Here are calculated density and mean nearest-neighbour distance for 6 crystals of three elements. The calculations were done with PET-OMat-S in UPET 0.3.1. Mean atomic masses are not from the calculations but from the formulas.

\begin{tabular}{lrrrr}
\hline
crystal & structure & density (g/cm³) & mean nearest-neighbour distance (Å) & mean atomic mass (u) \\
\hline
Hf4CN3 & Cmmm & 13.4 & 2.272 & 96 \\
GaInO3 & R3c & 6.7 & 2.000 & 47 \\
NaMgP & P4/nmm & 2.0 & 2.706 & 26 \\
Ca4ZnO5 & I4/mmm & 3.8 & 2.275 & 31 \\
Ge5TeSe4 & C2/m & 5.7 & 2.800 & 81 \\
Ga2TeS & Fmmm & 4.8 & 2.643 & 75 \\
\hline
\end{tabular}

The highest density in the table belongs to Hf4CN3 (13.4 g/cm³), the lowest to NaMgP (2.0 g/cm³). On the whole, density rises with mean atomic mass in this table, with some exceptions.

One case against the trend: for Ge5TeSe4 the mean atomic mass is 81 u and the density is 5.7 g/cm³, for GaInO3 the mean atomic mass is 47 u and the density is 6.7 g/cm³. The higher mean atomic mass here comes with the lower density. Ge5TeSe4 has the heavier atoms and still the lower density. Density is the mean atomic mass over the volume per atom, and each atom of Ge5TeSe4 takes up more room, 23.7 Å³ compared with 11.5 Å³ for GaInO3.